**Table of crystals of space group Pmm2 that contain germanium with Young's modulus, minimum optical phonon frequency and Debye temperature**

This table holds Young's modulus, minimum optical phonon frequency and Debye temperature of 15 crystals of space group Pmm2 that contain germanium. None of it is measured. I calculated everything with PET-OMAD-S in UPET 0.3.1. The mean atomic mass is not a calculated result. It follows from the formula.

| crystal | mean atomic mass (u) | Young's modulus (GPa) | min. optical phonon at Γ (cm⁻¹) | elastic Debye temperature (K) |
|---|---|---|---|---|
| Si11Ge | 32 | 124.63 | 84.8 | 528.9 |
| Ti3MoSi2Ge2 | 55 | 165.81 | 104.6 | 434.8 |
| TiVGe2 | 61 | 151.02 | 91.4 | 391.9 |
| TaSi5Ge6 | 63 | 74.98 | 24.6 | 289.2 |
| Si5Ge6Pb | 65 | 93.44 | 34.8 | 324.4 |
| GaCu6Ge | 65 | 124.46 | 98.0 | 331.1 |
| Ti3WSi2Ge2 | 66 | 173.92 | 102.3 | 407.1 |
| Si3Ge4Pb | 73 | 83.43 | 45.0 | 291.0 |
| Si2Ge3Sn3 | 79 | 68.96 | 39.4 | 258.4 |
| TiWSiGe | 83 | 178.18 | 102.9 | 364.9 |
| TaNbSiGe | 94 | 149.31 | 76.3 | 317.2 |
| VWGe2 | 95 | 192.73 | 106.1 | 355.1 |
| GePb6C5 | 115 | 107.76 | 40.7 | 257.7 |
| Ta2SiGe | 116 | 135.95 | 125.3 | 270.9 |
| Au6GeSn | 172 | 54.05 | 39.9 | 140.8 |

The Young's modulus ranges from 54.05 GPa for Au6GeSn to 192.73 GPa for VWGe2. The Young's modulus and the minimum optical phonon frequency tend to rise together in this table. Ti3WSi2Ge2 and Ta2SiGe go against this. Ti3WSi2Ge2 has the higher Young's modulus (173.92 GPa against 135.95 GPa), yet its minimum optical phonon frequency is lower: 102.3 cm⁻¹ against 125.3 cm⁻¹. Mean Young's modulus: 181.61 GPa for the 3 crystals that contain tungsten, 111.15 GPa for the rest.